The table holds calculated maximum gap near the Fermi level and outward shift of the neighbours. It covers 16 point defects in crystals that contain indium. The calculations used PBEsol in Quantum ESPRESSO.

| crystal | crystal structure | defect | max. gap near the Fermi level (eV) | mean outward shift of neighbours (Å) |
|---|---|---|---|---|
| AlGaIn6N8 | P3m1 | N vacancy (site 3 of 4), cell of 31 atoms | 1.0 | -0.04 |
| Al3InO6 | R3 | In vacancy, cell of 39 atoms | 3.6 | 0.08 |
| InAlN2 | Cm | In vacancy, +1% biaxial strain in the (10-10) plane, cell of 31 atoms | 0.5 | 0.06 |
| Al2GaInN4 | Pm | Ga-on-Al antisite (site 1 of 2), cell of 32 atoms | 1.7 | 0.05 |
| GaInN2 | R3m | In-on-Ga antisite, cell of 28 atoms | 0.2 | 0.16 |
| YSc2InN4 | I-4m2 | Sc-on-Y antisite, cell of 32 atoms | 0.7 | -0.06 |
| Sc3AlIn3N7 | Cm | Sc vacancy (site 2 of 3), cell of 27 atoms | 1.7 | 0.15 |
| LiTi2InO6 | R3 | In vacancy, cell of 39 atoms | 3.1 | 0.15 |
| ZnIn2Se4 | I-4 | In-on-Zn antisite, cell of 35 atoms | 0.8 | 0.17 |
| YScGaInN4 | P2/m | Y vacancy, cell of 31 atoms | 0.5 | 0.10 |
| ScGa2InO6 | R3 | In-on-Sc antisite, cell of 40 atoms | 2.6 | 0.04 |
| Sc3InN4 | R-3m | N vacancy (next to 6 Sc), cell of 31 atoms | 0.3 | 0.07 |
| Al2GaInO6 | Cm | Al vacancy (4-fold site), cell of 29 atoms | 2.1 | 0.29 |
| ScInN2 | Pmm2 | N vacancy (site 2 of 6), cell of 23 atoms | 0.9 | 0.05 |
| Ga2In2AsP3 | R3m | In vacancy (next to 4 P), cell of 31 atoms | 0.2 | -0.27 |
| Sc3GaIn4N8 | P3m1 | N vacancy (site 7 of 8), cell of 47 atoms | 0.5 | 0.08 |

The outward shift of the neighbours does not predict the maximum gap near the Fermi level here. No clear tendency is visible.